The 13 point defects in crystals that contain hafnium in the table below are compared by their distance to the site's neighbours and substitution energy, which were computed with UPET at the PET-OMat-S level.

| crystal | crystal structure | defect | mean distance to neighbours (Å) | substitution energy (eV) |
|---|---|---|---|---|
| ZrHf | WC type | Nb-doped, −3% biaxial strain in the (0001) plane, cell of 36 atoms | 3.107 | 0.3 |
| HfZn2 | cubic Laves | Mo-doped, cell of 24 atoms | 3.018 | 0.6 |
| Hf2Te3S3 | – | Se-doped, sheet, cell of 32 atoms | 2.831 | -0.5 |
| HfSi | Pnma | Nb-doped, cell of 32 atoms | 2.730 | 0.4 |
| HfTiSi3Ge | Cm | Mo-doped, cell of 24 atoms | 2.711 | 1.3 |
| ZrHfC2 | R-3m | P-doped, cell of 28 atoms | 2.487 | 0.2 |
| HfCo2 | cubic Laves | Ni-doped, cell of 24 atoms | 2.439 | -0.1 |
| Zr2HfTiO8 | Pm | Bi-doped, cell of 48 atoms | 2.379 | 5.9 |
| HfCoNiSi2 | I-4m2 | Ga-doped, cell of 25 atoms | 2.348 | 1.1 |
| Zr2HfN3 | P-3m1 | Nb-doped, cell of 24 atoms | 2.315 | 1.6 |
| HfN | rock salt | Ni-doped, cell of 32 atoms | 2.313 | 3.0 |
| ZrHfTi2N4 | I-4m2 | Mo-doped, cell of 32 atoms | 2.249 | 2.8 |
| HfTiN2 | P4/mmm | Mo-doped, cell of 32 atoms | 2.212 | 2.8 |

Of all the crystals in the table, Nb-doped ZrHf has the largest distance to the site's neighbours at 3.107 Å, while Mo-doped HfTiN2 has the smallest distance to the site's neighbours at 2.212 Å. The distance to the site's neighbours and the substitution energy appear to be inversely linked, since a larger distance to the site's neighbours generally comes with a lower substitution energy in this set. One exception can be seen when comparing Mo-doped HfZn2 with Ni-doped HfCo2. Although Mo-doped HfZn2 has the larger distance to the site's neighbours (3.018 Å against 2.439 Å), its substitution energy of 0.6 eV is higher than that of Ni-doped HfCo2, which is -0.1 eV. This is not the only exception, as the values for Bi-doped Zr2HfTiO8 and Mo-doped ZrHfTi2N4 show too: at 2.379 Å, the distance to the site's neighbours of Bi-doped Zr2HfTiO8 is larger than the 2.249 Å of Mo-doped ZrHfTi2N4, but the substitution energy of Bi-doped Zr2HfTiO8, 5.9 eV, is higher than the 2.8 eV of Mo-doped ZrHfTi2N4. The 4 crystals that contain nitrogen have a mean distance to the site's neighbours of 2.272 Å, compared with 2.672 Å for the rest.

It is assumed that the defects are neutral, and the energies correspond to exchanging atoms with the pure elements.